For 13 point defects in crystals that contain oxygen, we calculated the density of states near the Fermi level and maximum atomic spin moment with PBE, using Quantum ESPRESSO. The results are collected in the table below.

```
crystal	crystal structure	defect	DOS within 0.4 eV of the Fermi level (states/eV per atom)	max. spin moment of an atom (μB)
SrFeCO2	P4/mmm	Ni-doped, cell of 30 atoms	0.37	1.9
Ba2NbFeO6	P4/mmm	16.7% F	0.24	3.0
SrFeO2	P4/mmm	6.25% P	0.51	2.8
MoSnO4	Cmmm	Mo vacancy, cell of 23 atoms	0.17	0.7
LiNiO2	I4_1/amd	25% Ge	0.28	1.4
TiVO4	Cmmm	Ti-on-V antisite, +1% biaxial strain in the (001) plane, cell of 24 atoms	0.33	0.9
InCoO3	P6_3/mmc	Zn-doped, cell of 30 atoms	0.55	1.4
V2O3	R-3c	O vacancy, cell of 39 atoms	0.87	1.1
MnCrO4	Cmmm	Mn-on-Cr antisite, cell of 24 atoms	0.32	2.3
CdFeO2	R-3m	Cd vacancy, cell of 27 atoms	0.46	3.6
CoO	R-3m	H interstitial, cell of 29 atoms	0.81	2.3
Li3Cu2O4	C2/m	16.7% Ni	0.44	0.3
TiV3O8	Cmmm	Cl-doped, cell of 24 atoms	0.40	0.9
```

The density of states near the Fermi level does not follow the maximum atomic spin moment in any clear way in this set. At the top of the range in density of states near the Fermi level sits the O vacancy in V2O3 with 0.87 states/eV per atom, and at the bottom the Mo vacancy in MoSnO4 with 0.17 states/eV per atom.